Films that contain chlorine: calculated surface energy and band gap

This table collects calculated surface energy and band gap for 9 films that contain chlorine, obtained with PBEsol in Quantum ESPRESSO.

```
crystal          crystal structure    film  surface energy (J/m²)  band gap (eV)
Li5BrCl4(010)                 Immm   7.7 Å                  0.168          4.826
Mg3H2Cl4(100)               I4/mmm  10.9 Å                  0.192          4.110
LaCl3(0001)                 P6_3/m   8.6 Å                  0.371          3.995
ZnCl2(100)                  Pna2_1   9.6 Å                  0.297          3.220
Rb4HCl3(110)                P4/mmm  12.9 Å                  0.105          2.990
K2PtCl6(110)                 Fm-3m  13.7 Å                  0.107          1.728
Ca2CuCl2O2(100)             I4/mmm   7.7 Å                  0.768          0.000
Sb2PClO(100)                P4/nmm   5.8 Å                  0.439          0.000
Cs2TiPCl(11-20)              P-6m2   8.5 Å                 -0.051          0.000
```

The table shows no clear relation between the surface energy and the band gap.